## Crystals that contain carbon, calculated volume per atom, Debye temperature and estimated Vickers hardness

In the table, 8 crystals that contain carbon are given with their volume per atom, Debye temperature and estimated Vickers hardness, which were obtained from MACE-MPA-0 calculations in MACE.

<table>
<tr><th>crystal</th><th>structure</th><th>volume per atom (Å³)</th><th>elastic Debye temperature (K)</th><th>estimated Vickers hardness (GPa)</th></tr>
<tr><td>Si5Ge2Sn2C</td><td>Cm</td><td>21.22</td><td>328</td><td>4.7</td></tr>
<tr><td>Ge4Sn3C3</td><td>Cm</td><td>18.60</td><td>292</td><td>4.9</td></tr>
<tr><td>Si6Ge2SnC3</td><td>Cm</td><td>16.41</td><td>423</td><td>6.2</td></tr>
<tr><td>SnC</td><td>zinc blende</td><td>16.07</td><td>354</td><td>7.3</td></tr>
<tr><td>Ge2SnC3</td><td>P3m1</td><td>13.98</td><td>468</td><td>10.3</td></tr>
<tr><td>Si5GeSnC5</td><td>Cm</td><td>13.06</td><td>605</td><td>11.6</td></tr>
<tr><td>Si2C</td><td>I-4m2</td><td>13.03</td><td>704</td><td>10.9</td></tr>
<tr><td>Si7GeSnC7</td><td>P3m1</td><td>12.21</td><td>666</td><td>13.0</td></tr>
</table>

For Si2C, a Debye temperature of 704 K is calculated, which is the highest in the table. The lowest Debye temperature is that of Ge4Sn3C3, 292 K. A tendency can be seen for the volume per atom to be smaller in crystals whose Debye temperature is higher. Si5Ge2Sn2C and Ge4Sn3C3 go against this. Although the Debye temperature of Si5Ge2Sn2C (328 K) is higher than that of Ge4Sn3C3 (292 K), a larger volume per atom is obtained for Si5Ge2Sn2C: 21.22 Å³ against 18.60 Å³. The 5 crystals that contain silicon have a mean Debye temperature of 545 K, the others one of 371 K.